**Results for crystals of four elements: mean nearest-neighbour distance and Poisson's ratio**

Listed below are 14 crystals of four elements with their mean nearest-neighbour distance and Poisson's ratio. All values were computed with PET-MAD-S 1.6 using UPET 0.3.1.

\begin{tabular}{lrrr}
\hline
crystal & structure & mean nearest-neighbour distance (Å) & Poisson's ratio \\
\hline
BaSrSi2N4 & Cmc2\_1 & 1.97 & 0.3618 \\
Mg2BeCd4Se7 & R3m & 2.53 & 0.3453 \\
Mg4TeSe2S & I-42m & 2.54 & 0.3329 \\
Ta2SnPbS4 & P-3m1 & 2.58 & 0.3299 \\
Cs2PdPt2S4 & C2/m & 2.65 & 0.3201 \\
Li2CdSiS4 & I-42m & 2.26 & 0.3074 \\
Zn8Te3Se2S3 & Pm & 2.43 & 0.2891 \\
AlGaIn6P8 & P1 & 2.46 & 0.2845 \\
Sc4Zn2CuIr & R-3m & 2.81 & 0.2834 \\
Ba2HI2F & P-4m2 & 3.00 & 0.2605 \\
Zr2HfAl2N5 & R-3m & 2.14 & 0.2442 \\
Al3Ga2P4N & Imm2 & 2.20 & 0.2379 \\
NaNbSeS & P-6m2 & 2.63 & 0.2362 \\
GaB6Sb2As5 & R3m & 2.11 & 0.1921 \\
\hline
\end{tabular}

No crystal in the table exceeds the Poisson's ratio of BaSrSi2N4, which is 0.3618. None falls below that of GaB6Sb2As5, which is 0.1921. Knowing the Poisson's ratio of a crystal in this table says little about its mean nearest-neighbour distance. Crystals that contain gallium, 3 in number, show a mean Poisson's ratio of 0.2382, while the others show 0.3010.